For 9 crystals that contain tellurium, the volume per atom and Young's modulus were calculated with Stillinger-Weber using LAMMPS. The results are tabulated below.

```
crystal     structure  volume per atom (Å³)  Young's modulus (GPa)
Cd3TeSeS           Cc                  28.6                  72.54
Zn4Te2SeS          C2                  24.9                  86.99
Zn2TeSe        Pmn2_1                  25.6                  84.52
CdHg4Te4Se        I-4                  32.6                  43.18
ZnCd3TeSe3        R3m                  27.9                  73.54
Cd3HgTe3S        Ima2                  31.5                  55.37
HgTe         wurtzite                  33.7                  38.89
Zn3TeS2        Cmc2_1                  22.7                  92.42
Zn3TeSeS         Imm2                  23.8                  91.11
```

The highest Young's modulus in the table belonged to Zn3TeS2 (92.42 GPa), the lowest to HgTe (38.89 GPa). The order by the volume per atom was the exact reverse of the order by the Young's modulus. The mean Young's modulus was 45.81 GPa for the 3 crystals that contain mercury and 83.52 GPa for all other entries.